The table lists the maximum shift of a host atom and outward shift of the neighbours of 9 point defects in crystals that contain silicon, calculated with PBEsol in GPAW 26.7.0.

| crystal | crystal structure | defect | max. shift of a host atom (Å) | mean outward shift of neighbours (Å) |
|---|---|---|---|---|
| SiC | R3m | Si-on-C antisite, +2% biaxial strain in the (111) plane, cell of 54 atoms | 0.3 | 0.255 |
| Cs2SiAs2 | Ibam | As-on-Si antisite, cell of 30 atoms | 0.2 | 0.132 |
| Si3GeO8 | C2 | Ge-on-Si antisite (site 1 of 2), cell of 24 atoms | 0.2 | 0.121 |
| Si3Ge3N8 | P31c | Si vacancy, cell of 27 atoms | 0.3 | 0.109 |
| CoNiSi4 | R-3m | Co-on-Si antisite (10-fold site), cell of 24 atoms | 0.0 | -0.011 |
| Si2Ge | P3m1 | Si vacancy (site 8 of 8), cell of 47 atoms | 0.4 | -0.152 |
| ZrSiC2 | R3m | C-on-Si antisite, cell of 28 atoms | 0.3 | -0.268 |
| Si2Ge3Sn | I-4m2 | Si vacancy, cell of 29 atoms | 0.6 | -0.430 |
| Si3Ge7 | Imm2 | Si vacancy (next to 2 Ge and 2 Si), cell of 29 atoms | 0.6 | -0.482 |

When the crystals were compared pairwise, the one with the larger outward shift of the neighbours usually had the smaller maximum shift of a host atom. The trend was broken by the Si-on-C antisite in SiC and the Co-on-Si antisite in CoNiSi4: although the outward shift of the neighbours was larger for the Si-on-C antisite in SiC (0.255 Å) than for the Co-on-Si antisite in CoNiSi4 (-0.011 Å), the maximum shift of a host atom of the Si-on-C antisite in SiC was larger, at 0.3 Å against 0.0 Å. The largest outward shift of the neighbours in the set belonged to the Si-on-C antisite in SiC, at 0.255 Å, while the Si vacancy in Si3Ge7 had the smallest outward shift of the neighbours, at -0.482 Å.